These are calculated values, not measured ones: band gaps for 9 crystals that contain bismuth, computed with HSE06@PBE using GPAW. All geometries come from an earlier relaxation with PBE. The calculations do not produce the mean atomic mass. It is taken from the formula.

```
crystal         structure  band gap (eV)  mean atomic mass (u)
Ge2Bi2Te4S             Cm           0.44                   123
Cs3RbPd2Bi2As2       Amm2           1.07                   126
NaBiS2               Cmmm           1.68                    74
Tl6BiSbO6              Cm           2.08                   118
Cs2TlBiBr6          Fm-3m           2.25                   116
AlBi3O6                Cm           2.37                    75
GaBiO3           P6_3/mmc           2.52                    65
AlBiO3             I4/mcm           2.72                    57
GaBiO3               R-3c           3.59                    65
```

Of all entries, GaBiO3 (R-3c) has the largest band gap (3.59 eV), while the band gap of Ge2Bi2Te4S is smallest (0.44 eV). There is a tendency for the band gap to be smaller where the mean atomic mass is higher. Cs2TlBiBr6 and NaBiS2 go against this: the mean atomic mass of Cs2TlBiBr6 is higher (116 u against 74 u), yet its band gap is larger (2.25 eV against 1.68 eV). The mean band gap is 2.66 eV among the 5 crystals that contain oxygen and 1.36 eV among the others.